The table covers 10 point defects in crystals that contain germanium. Its columns give the maximum atomic spin moment and maximum gap near the Fermi level, computed with PBE+D3(BJ) in CP2K 2026.2. The geometries come from an earlier relaxation with PBEsol.

| crystal | crystal structure | defect | max. spin moment of an atom (μB) | max. gap near the Fermi level (eV) |
|---|---|---|---|---|
| Si3GeO8 | C2 | Si vacancy (site 2 of 2), cell of 47 atoms | 0.9 | 3.0 |
| GeTe2O6 | P2_1/c | Cl-doped, cell of 36 atoms | 0.8 | 1.8 |
| SiGeO4 | Pc | Si vacancy, cell of 23 atoms | 1.0 | 2.2 |
| GeC3O8 | C2 | 6.25% N | 0.9 | 3.3 |
| Ge3N4 | I-43d | C-doped, cell of 28 atoms | 0.7 | 1.0 |
| GeAsSe | – | As-on-Ge antisite (site 1 of 2), sheet, cell of 24 atoms | 0.2 | 1.1 |
| Si2GeO6 | C2 | H interstitial, cell of 37 atoms | 0.8 | 2.5 |
| Si5GeN8 | Pm | N vacancy (site 1 of 8), cell of 27 atoms | 0.4 | 1.2 |
| Si2GeN4 | Cc | N interstitial, cell of 29 atoms | 0.5 | 1.1 |
| In2Ge2O7 | Fd-3m | Mg-doped, cell of 44 atoms | 0.1 | 1.4 |

On the whole, a crystal with a larger maximum gap near the Fermi level also has a larger maximum atomic spin moment. This is a tendency, not a law. Mg-doped In2Ge2O7 is an exception. Its maximum gap near the Fermi level is larger than that of C-doped Ge3N4 (1.4 eV against 1.0 eV). Yet its maximum atomic spin moment is smaller: 0.1 μB against 0.7 μB. Of all the crystals here, the Si vacancy in SiGeO4 has the largest maximum atomic spin moment: 1.0 μB. At the other end sits Mg-doped In2Ge2O7, with 0.1 μB.